For 9 crystals of space group P-4, the table gives the Debye temperature, maximum zone-centre phonon frequency without LO shift, elastic constant C33 and Poisson's ratio, all calculated in UPET 0.3.1 at the PET-MAD-S 1.6 level.

| crystal | elastic Debye temperature (K) | max. phonon at Γ, no LO shift (cm⁻¹) | C33 (GPa) | Poisson's ratio |
|---|---|---|---|---|
| Ta3VO10 | 376 | 1012 | 139.2 | 0.17 |
| Ta3VS10 | 249 | 485 | 29.7 | 0.22 |
| AlGa3In4N8 | 499 | 695 | 222.9 | 0.29 |
| GaCuSeS | 305 | 338 | 95.8 | 0.31 |
| AlCuSeS | 335 | 427 | 100.3 | 0.31 |
| Y4AlGa3N8 | 456 | 715 | 131.9 | 0.32 |
| Sc4AlGa3N8 | 545 | 714 | 208.1 | 0.33 |
| InCuSeS | 242 | 306 | 80.5 | 0.34 |
| TlCuSeS | 206 | 289 | 76.1 | 0.35 |

The highest maximum zone-centre phonon frequency without LO shift in the table belongs to Ta3VO10, at 1012 cm⁻¹, and the lowest maximum zone-centre phonon frequency without LO shift belongs to TlCuSeS, at 289 cm⁻¹. The maximum zone-centre phonon frequency without LO shift and the Debye temperature mostly move together, so a higher maximum zone-centre phonon frequency without LO shift usually means a higher Debye temperature. Not every pair fits. The maximum zone-centre phonon frequency without LO shift of Ta3VO10 is higher than that of AlGa3In4N8 (1012 cm⁻¹ against 695 cm⁻¹), and still the Debye temperature of Ta3VO10 is lower (376 K against 499 K). The series AlCuSeS 427 cm⁻¹, GaCuSeS 338 cm⁻¹, InCuSeS 306 cm⁻¹, TlCuSeS 289 cm⁻¹ swaps one element for the next one down its group, and each time the maximum zone-centre phonon frequency without LO shift goes down. For the 5 crystals that contain sulfur, the mean maximum zone-centre phonon frequency without LO shift comes to 369 cm⁻¹. The remaining crystals average 784 cm⁻¹.